# Point defects in crystals that contain magnesium compared by maximum gap near the Fermi level, maximum shift of a host atom and defect formation energy

We report here the maximum gap near the Fermi level, maximum shift of a host atom and defect formation energy of 8 point defects in crystals that contain magnesium. Each value comes from a PBEsol calculation run in VASP 6.6.1.

| crystal | crystal structure | defect | max. gap near the Fermi level (eV) | max. shift of a host atom (Å) | defect formation energy (eV) |
|---|---|---|---|---|---|
| MgH4C4O4 | C2 | O vacancy (site 2 of 2), cell of 25 atoms | 2.53 | 0.86 | 4.96 |
| MgPbO2 | P4/nmm | Pb-on-Mg antisite, cell of 32 atoms | 1.83 | 0.47 | 4.11 |
| MgCdTe2 | R3m | Cd-on-Te antisite (next to 1 Cd and 3 Mg), −2% biaxial strain in the (0001) plane, cell of 28 atoms | 0.76 | 0.41 | 3.71 |
| MgO | wurtzite | Mg vacancy, cell of 47 atoms | 3.16 | 0.32 | 3.54 |
| MgTe | Imm2 | Te vacancy, +0.5% biaxial strain in the (110) plane, cell of 31 atoms | 1.82 | 0.42 | 1.82 |
| Mg2SnO4 | spinel | H interstitial, cell of 29 atoms | 1.88 | 0.27 | 1.13 |
| MgTaNbO6 | P4_2nm | Ta-on-Nb antisite, cell of 36 atoms | 2.56 | 0.01 | -0.61 |
| MgZnO2 | P-4m2 | Mg-on-Zn antisite, cell of 32 atoms | 2.04 | 0.02 | -2.35 |

- At the upper end of the defect formation energy column stands the O vacancy in MgH4C4O4 with 4.96 eV. At the lower end stands the Mg-on-Zn antisite in MgZnO2 with -2.35 eV.
- There is a general tendency for the maximum shift of a host atom to be larger in crystals whose defect formation energy is higher.
- Not every pair follows the rule. For the Cd-on-Te antisite in MgCdTe2 the defect formation energy is 3.71 eV and for the Te vacancy in MgTe it is 1.82 eV, yet the maximum shift of a host atom of the Cd-on-Te antisite in MgCdTe2 (0.41 Å) is smaller than that of the Te vacancy in MgTe (0.42 Å).

Each defect is taken as neutral, and its energy is computed for atoms exchanged with the pure elements.